Set: 6 films that contain oxygen. Quantities: work function and net spin moment per atom. Source: PBEsol+U calculations in VASP. Relaxation of the structures preceded these runs and used PBEsol.

| crystal | crystal structure | film | work function (eV) | net moment per atom (μB) |
|---|---|---|---|---|
| Sr2CrO4(001) | I4/mmm | 18.8 Å | 3.378 | 0.29 |
| NbVO4(010) | Pmma | 7.8 Å | 4.276 | 0.33 |
| VO2(100) | – | 9 Å, O at the surface | 5.900 | 0.33 |
| TiRuO4(100) | Cmmm | 6.5 Å | 5.758 | 0.07 |
| Ti3Nb3S2O10(100) | – | 10 Å, S at the surface | 5.292 | 0.08 |
| Ti3Nb3Se2O10(100) | – | 10 Å, Se at the surface | 5.099 | 0.08 |

The net spin moment per atom and the work function show no clear relation in this table. Group 1: the 3 crystals that contain titanium, mean net spin moment per atom 0.08 μB. Group 2: all others, mean net spin moment per atom 0.32 μB.